## Data set of maximum gap near the Fermi level and maximum atomic spin moment for point defects in crystals that contain oxygen

Here you will find calculated values of the maximum gap near the Fermi level and maximum atomic spin moment for 12 point defects in crystals that contain oxygen. The calculations were done with PBE in CP2K 2026.2. The calculations use structures that had first been relaxed with LDA.

```
crystal    crystal structure                                                                 defect  max. gap near the Fermi level (eV)  max. spin moment of an atom (μB)
TaNb2VO10                 Pm                                                                   5% N                               0.658                              0.68
ZrGeO4                  F222    As-doped, +1.5% biaxial strain in the (110) plane, cell of 30 atoms                               0.973                              0.86
NbAlO4                  Cmmm                                              F-doped, cell of 24 atoms                               1.082                              0.41
Ta2O5                   Cmmm                                                                  10% N                               1.145                              0.74
LiAlC2O6                 R-3                                              P-doped, cell of 40 atoms                               1.361                              0.89
Zn2GeSnO6                 R3                                                               12.5% Li                               2.171                              0.05
Mg2SiGeO6                 R3                                             Cu-doped, cell of 40 atoms                               2.881                              0.65
ZrHfO4                 P-4m2  Hf vacancy, +2.4% biaxial strain in the (001) plane, cell of 47 atoms                               3.341                              0.68
Al3GaO6                   R3                                             Sn-doped, cell of 40 atoms                               3.443                              0.74
Mg3ZnO4                 R-3m                                           Zn vacancy, cell of 31 atoms                               3.799                              0.26
Sc2AlInO6                 R3                                             Ti-doped, cell of 40 atoms                               3.817                              0.75
Li2Si2O5                Ccc2                                             Cl-doped, cell of 36 atoms                               4.130                              0.49
```

The maximum atomic spin moment does not follow the maximum gap near the Fermi level in any clear way here. With a maximum gap near the Fermi level of 3.799 eV for the Zn vacancy in Mg3ZnO4 and 3.817 eV for Ti-doped Sc2AlInO6, the two are close in this respect. Their maximum atomic spin moment, however, differs clearly, at 0.26 μB against 0.75 μB.